This table collects electron affinity, ionisation energy and band gap for 12 films with (100) faces, each calculated with SCAN in VASP 6.6.1. The structures used here had earlier been relaxed with PBE.

```
crystal            crystal structure                     film  electron affinity (eV)  ionisation energy (eV)  band gap (eV)
GaIn4As5(100)                   Imm2                    6.5 Å                   4.423                     5.1            0.7
ZnAs(100)                       Pbca                    8.6 Å                   4.265                     5.3            1.0
Al2Ga3Sb2As3(100)              I-4m2                    4.2 Å                   4.042                     5.2            1.1
SiGe2(100)                     I-4m2          8.0 Å, H-capped                   3.294                     4.7            1.4
Si2Sn(100)                     I-4m2          4.1 Å, H-capped                   3.466                     5.0            1.6
GaPSe4(100)                      I-4                   12.0 Å                   4.532                     6.1            1.6
Si5Ge(100)                      Imm2          3.9 Å, H-capped                   2.945                     5.3            2.4
Ga2O3(100)                         –  12 Å, Ga at the surface                   4.882                     7.4            2.5
CaMgH4(100)                   P2_1/m                   17.3 Å                   3.219                     6.2            2.9
ZrO2(100)                   P4_2/mnm                    9.8 Å                   3.564                     7.9            4.4
BaBrCl(100)                   P4/nmm                   12.3 Å                   2.373                     7.6            5.2
SiO2(100)                     rutile                   16.9 Å                   3.750                     9.0            5.3
```

SiO2(100) and GaIn4As5(100) mark the two ends of the range in band gap, with 5.3 eV and 0.7 eV. As a rule, the entries with a larger band gap are also those with a higher ionisation energy. Si2Sn(100) and ZnAs(100) go against this: Si2Sn(100) has the larger band gap of the two (1.6 eV against 1.0 eV), yet its ionisation energy is lower, 5.0 eV against 5.3 eV.